# Crystals that contain germanium compared by bulk modulus, Young's modulus and Poisson's ratio

Here we compare bulk modulus, Young's modulus and Poisson's ratio for 8 crystals that contain germanium. The values come from calculations with PET-OMAD-S, run in UPET 0.3.1. The calculations do not give the mean atomic mass. It follows directly from the formula.

```
crystal        structure  bulk modulus (GPa)  Young's modulus (GPa)  Poisson's ratio  mean atomic mass (u)
TaSi2Ge2C             Cm                 114                     85             0.38                 65.73
Pd8Ge4Sn3Pb           Cm                 121                    102             0.36                106.58
MgGeSbAs      I2_12_12_1                  46                     50             0.32                 73.40
Zn2Cu4SiGeS8          C2                  85                     92             0.32                 46.38
Si8Ge2SnC             C2                  90                    123             0.27                 41.72
Zr4Ag4Si5Ge3       I-42m                 120                    172             0.26                 72.17
NbGe2             P6_222                 145                    250             0.21                 79.39
WGe2              I4/mmm                 187                    334             0.20                109.70
```

As a rule, a higher Poisson's ratio goes with a lower Young's modulus. Some crystals may not follow it. One exception is Pd8Ge4Sn3Pb compared with MgGeSbAs. The Poisson's ratio of Pd8Ge4Sn3Pb is higher (0.36 against 0.32). Its Young's modulus, 102 GPa, is still higher than the 50 GPa of MgGeSbAs. TaSi2Ge2C has the highest Poisson's ratio in the table, at 0.38. WGe2 has the lowest Poisson's ratio, at 0.20.